Calculated minimum direct gaps for crystals that contain potassium

Here we look at 15 crystals that contain potassium. Their minimum direct gaps were calculated with PBE in SIESTA and are given in the table. We took the crystal structures as relaxed beforehand with PBEsol. We list the mean atomic mass for reference. It is worked out from the formula, not from the calculations.

| crystal | mean atomic mass (u) | minimum direct gap (eV) |
|---|---|---|
| K2TiWO6 (Amm2) | 40.59 | 1.164 |
| KLaTi2O6 (Amm2) | 36.97 | 2.085 |
| RbK3Na4Te4 (P-43m) | 67.09 | 2.136 |
| K2ScTlBr6 (Fm-3m) | 80.70 | 2.760 |
| KYZr2O6 (P4/mmm) | 40.64 | 2.968 |
| KNaTaNbO6 (R3) | 43.19 | 4.178 |
| KHf2BiO6 (Pmm2) | 70.11 | 3.381 |
| KLaZr2O6 (Amm2) | 45.64 | 3.486 |
| KAgSiO3 (C2/c) | 37.18 | 1.755 |
| KY2CuS4 (Cmcm) | 51.09 | 1.081 |
| KScZr2O6 (Amm2) | 36.25 | 3.738 |
| CsKAgSbCl6 (P4/nmm) | 61.43 | 2.133 |
| CsKScAgCl6 (P4/nmm) | 53.75 | 3.212 |
| CsKInAgCl6 (P4_2/mmc) | 60.74 | 0.888 |
| KNbS2 (P6_3/mmc) | 49.03 | 1.415 |

The mean atomic mass does not follow the minimum direct gap in any obvious direction for this set.